Calculations with PBE+D3(BJ) in VASP 6.6.1 gave the formation energy and mean nearest-neighbour distance listed here for 14 crystals of three elements. The column of mean atomic mass is derived from the formula alone and involves no calculation.

| crystal | mean atomic mass (u) | formation energy (eV/atom) | mean nearest-neighbour distance (Å) |
|---|---|---|---|
| Si3Ge3N8 (R-3m) | 29.59 | -0.61 | 1.897 |
| Al2PN (Amm2) | 24.74 | -0.47 | 1.961 |
| AlIn3O6 (R3) | 46.74 | -1.97 | 2.003 |
| MgSnO2 (I4mm) | 43.75 | -1.91 | 2.064 |
| HgPbO2 (Pmma) | 109.95 | -0.62 | 2.372 |
| NbW3S8 (Pmm2) | 75.08 | -1.00 | 2.413 |
| W2SeS3 (Pm) | 90.47 | -0.84 | 2.426 |
| Mo2TeSe3 (Pmn2_1) | 92.74 | -0.56 | 2.560 |
| Zr3TiSe8 (Pmm2) | 79.44 | -1.13 | 2.563 |
| MoAsBr (R3m) | 83.59 | -0.26 | 2.566 |
| TaAsI (P3m1) | 127.59 | -0.21 | 2.673 |
| Sn3Te2S4 (P3m1) | 82.17 | -0.33 | 2.689 |
| WMoTe4 (Pmn2_1) | 131.70 | -0.16 | 2.738 |
| CuBiTe2 (P-4m2) | 131.93 | 0.18 | 2.935 |

The mean nearest-neighbour distance is largest for CuBiTe2 (2.935 Å) and smallest for Si3Ge3N8 (1.897 Å). The mean atomic mass and the mean nearest-neighbour distance tend to rise together: a higher mean atomic mass usually goes with a larger mean nearest-neighbour distance. HgPbO2 departs from this pattern relative to Zr3TiSe8. Its mean atomic mass is higher, 109.95 u against 79.44 u, while its mean nearest-neighbour distance is smaller, 2.372 Å against 2.563 Å.